### Crystals of three elements compared by effective electron masses

For 11 crystals of three elements, effective electron masses were computed using r2SCAN in VASP 6.6.1, and the results are collected below. Structures used here were first relaxed at the PBEsol level. No calculation lies behind the mean atomic mass. It is fixed by the composition in the formula.

| crystal | electron mass (mₑ) | mean atomic mass (u) |
|---|---|---|
| AlIn2As3 (C222_1) | 0.06 | 80.23 |
| Ga2CS (R3m) | 0.33 | 45.88 |
| Al6GaN7 (R3m) | 0.39 | 23.55 |
| SiGeO4 (I-4m2) | 0.39 | 27.45 |
| CsRbCl2 (P4/mmm) | 0.42 | 72.32 |
| BaCO3 (Pnma) | 0.52 | 39.47 |
| Al2PbS4 (Cccm) | 0.57 | 55.63 |
| HfSiO4 (C2) | 0.65 | 45.10 |
| LaAlO3 (R-3c) | 0.79 | 42.78 |
| Li3AsO4 (I4/mmm) | 0.98 | 19.97 |
| LaScS3 (P3m1) | 1.56 | 56.01 |

At 1.56 mₑ, the effective electron mass of LaScS3 is the largest in the set, while AlIn2As3 sits at the bottom with 0.06 mₑ. For these entries, effective electron mass and mean atomic mass appear unrelated.